The following table summarises calculated density and volume per atom for 18 crystals of space group P6/mmm that contain indium, obtained with PBE in VASP. The mean atomic mass listed in the table is obtained from the formula, not from the calculations.

\begin{tabular}{lrrr}
\hline
crystal & density (g/cm³) & volume per atom (Å³) & mean atomic mass (u) \\
\hline
GaIn3P2 & 3.9 & 33.5 & 79.36 \\
InB5 & 4.3 & 11.0 & 28.14 \\
Ga2InN3 & 4.4 & 18.8 & 49.38 \\
Sr2In & 4.6 & 35.1 & 96.69 \\
AlIn & 5.0 & 23.6 & 70.90 \\
InO5 & 5.0 & 10.7 & 32.47 \\
InSbTe3 & 5.1 & 40.5 & 123.88 \\
InH3 & 5.1 & 9.6 & 29.46 \\
NaIn2 & 5.1 & 27.2 & 84.21 \\
TiIn2Te3 & 5.2 & 35.4 & 110.05 \\
AlIn2N3 & 5.4 & 15.3 & 49.77 \\
InSbO2 & 5.4 & 20.6 & 67.14 \\
In2SbSe3 & 5.7 & 28.5 & 98.05 \\
InSb & 6.2 & 31.8 & 118.29 \\
In2Ge & 6.7 & 25.0 & 100.76 \\
TiIn2 & 7.2 & 21.2 & 92.50 \\
In4Ru & 7.7 & 24.1 & 112.07 \\
InAg2 & 9.0 & 20.3 & 110.19 \\
\hline
\end{tabular}

On the whole, the volume per atom follows the mean atomic mass, with crystals of higher mean atomic mass mostly showing a larger volume per atom. A counterexample is provided by InAg2, whose mean atomic mass of 110.19 u is higher than the 79.36 u of GaIn3P2, while its volume per atom of 20.3 Å³ is smaller than that of GaIn3P2, which is 33.5 Å³. The volume per atom ranges from 9.6 Å³ for InH3 to 40.5 Å³ for InSbTe3.